The table lists the Poisson's ratio, elastic constant C44 and Young's modulus of 10 crystals of space group Pm-3m, calculated with PET-OMat-S in UPET.

```
crystal   Poisson's ratio  C44 (GPa)  Young's modulus (GPa)
Ru3GaC               0.27        105                 333.88
GaBi3Br3             0.42          1                  17.98
MgSn3S4              0.29         17                  74.28
MgMn3C               0.26         59                 171.48
La3InC               0.23         34                  86.42
Cd4Te3S              0.30         19                  59.82
CdSn3Te4             0.27         13                  53.55
Sc3PbC               0.18         71                 180.87
La3ScBr3             0.28         14                  46.16
La3AlC               0.23         33                  85.60
```

The highest Poisson's ratio here belongs to GaBi3Br3 (0.42), and the lowest to Sc3PbC (0.18). The Poisson's ratio and the Young's modulus tend to move in opposite directions across the table. The tendency does not hold for Ru3GaC and La3InC. Although Ru3GaC has a higher Young's modulus (333.88 GPa, against 86.42 GPa for La3InC), its Poisson's ratio of 0.27 is higher than the 0.23 of La3InC. Another exception is MgSn3S4, whose Young's modulus of 74.28 GPa is higher than the 53.55 GPa of CdSn3Te4, while its Poisson's ratio of 0.29 is nonetheless higher than that of CdSn3Te4, which is 0.27. Splitting the table, the 5 crystals that contain carbon give a mean Poisson's ratio of 0.23, while the others give 0.31.